## Crystals of two elements: volume per atom and density

For 9 crystals of two elements, the volume per atom and density were calculated with PBEsol+D3, using VASP 6.6.1, and the results are collected in the following table. The mean atomic mass is not a result of the calculations. It follows directly from the chemical formula.

| crystal | mean atomic mass (u) | volume per atom (Å³) | density (g/cm³) |
|---|---|---|---|
| TaN (NiAs type) | 97.48 | 10.49 | 15.43 |
| MnPt (P4/mmm) | 125.01 | 13.88 | 14.96 |
| LaRu2 (cubic Laves) | 113.68 | 17.71 | 10.66 |
| TaSe2 (CdI2 type) | 112.96 | 20.29 | 9.24 |
| AlRh (CsCl type) | 64.95 | 12.80 | 8.43 |
| Cu2O (Pn-3m) | 47.70 | 12.39 | 6.39 |
| SiC (P6_3mc) | 20.05 | 10.28 | 3.24 |
| Li2Se (antifluorite) | 30.95 | 16.68 | 3.08 |
| MgB2 (cubic Laves) | 15.31 | 8.51 | 2.99 |

TaSe2 shows the largest volume per atom in the table (20.29 Å³), while the smallest belongs to MgB2 (8.51 Å³). In general, a higher mean atomic mass goes together with a larger volume per atom. Compare TaN with Li2Se. The mean atomic mass is higher for TaN (97.48 u, against 30.95 u), while the volume per atom of TaN is smaller (10.49 Å³, against 16.68 Å³). The tendency is also not followed by MnPt and TaSe2. In this pair it is MnPt that has the higher mean atomic mass, at 125.01 u compared with 112.96 u for TaSe2. Its volume per atom, however, is smaller, amounting to 13.88 Å³ as against 20.29 Å³.